The distance to the site's neighbours, maximum atomic spin moment, maximum gap near the Fermi level and change in volume per atom of 9 point defects in crystals that contain nitrogen were calculated with PBEsol in GPAW and are gathered in the table that follows.

<table>
<tr><th>crystal</th><th>crystal structure</th><th>defect</th><th>mean distance to neighbours (Å)</th><th>max. spin moment of an atom (μB)</th><th>max. gap near the Fermi level (eV)</th><th>change in volume (%)</th></tr>
<tr><td>SrSi6N8</td><td>Imm2</td><td>12.5% C</td><td>1.7926</td><td>0.210</td><td>1.908</td><td>1.711</td></tr>
<tr><td>Si2GeN4</td><td>P2_1/m</td><td>O-doped, cell of 28 atoms</td><td>1.8942</td><td>0.209</td><td>1.936</td><td>2.018</td></tr>
<tr><td>Ge3N4</td><td>P6_3/m</td><td>C-doped, cell of 28 atoms</td><td>1.9080</td><td>0.241</td><td>0.619</td><td>1.217</td></tr>
<tr><td>Al3NO3</td><td>R-3m</td><td>C-doped, cell of 28 atoms</td><td>1.9674</td><td>0.231</td><td>2.180</td><td>1.361</td></tr>
<tr><td>SiGe5N8</td><td>F-43m</td><td>3.12% C</td><td>1.9709</td><td>0.133</td><td>1.366</td><td>0.527</td></tr>
<tr><td>Si3N4</td><td>I-43d</td><td>8.33% In</td><td>2.0629</td><td>0.042</td><td>3.603</td><td>4.490</td></tr>
<tr><td>Mg2SiSnN4</td><td>I-4</td><td>In-doped, cell of 32 atoms</td><td>2.1062</td><td>0.062</td><td>1.713</td><td>3.802</td></tr>
<tr><td>AlN</td><td>zinc blende</td><td>Cd-doped, cell of 54 atoms</td><td>2.1422</td><td>0.066</td><td>2.693</td><td>1.543</td></tr>
<tr><td>SiGeN2O</td><td>Cm</td><td>8.33% S</td><td>2.2294</td><td>0.086</td><td>2.761</td><td>3.748</td></tr>
</table>

As a rule, though with exceptions, a crystal whose maximum atomic spin moment is larger has a smaller change in volume per atom. Compare SrSi6N8 with 12.5% C with SiGe5N8 with 3.12% C. The former has the larger maximum atomic spin moment, 0.210 μB against 0.133 μB, but its change in volume per atom is larger, 1.711 % against 0.527 %. Of the crystals in the table, C-doped Ge3N4 has the largest maximum atomic spin moment, at 0.241 μB, and Si3N4 with 8.33% In has the smallest, at 0.042 μB.